The workflow computed lattice parameter c, formation energy and density for 6 crystals of space group P-62m that contain selenium. It used r2SCAN as the method and VASP as the program. The results are collected in the following table.

| crystal | c (Å) | formation energy (eV/atom) | density (g/cm³) |
|---|---|---|---|
| K5CuSe3 | 4.8721 | -1.014 | 2.6 |
| K5NaSe3 | 4.7416 | -1.117 | 2.3 |
| Rb5NaSe3 | 4.9565 | -1.114 | 3.1 |
| Cs5NaSe3 | 5.1603 | -1.156 | 3.7 |
| K5LiSe3 | 4.8064 | -1.186 | 2.3 |
| K5AgSe3 | 4.8027 | -1.011 | 2.7 |

Of all crystals in the table, Cs5NaSe3 has the largest lattice parameter c, with 5.1603 Å. K5NaSe3 has the smallest, with 4.7416 Å. Crystals with a larger lattice parameter c mostly have a higher density as well. Compare K5CuSe3 with K5AgSe3. The lattice parameter c is 4.8721 Å for K5CuSe3 and 4.8027 Å for K5AgSe3, so it is larger for K5CuSe3. The density is 2.6 g/cm³ for K5CuSe3 and 2.7 g/cm³ for K5AgSe3, which is lower for K5CuSe3.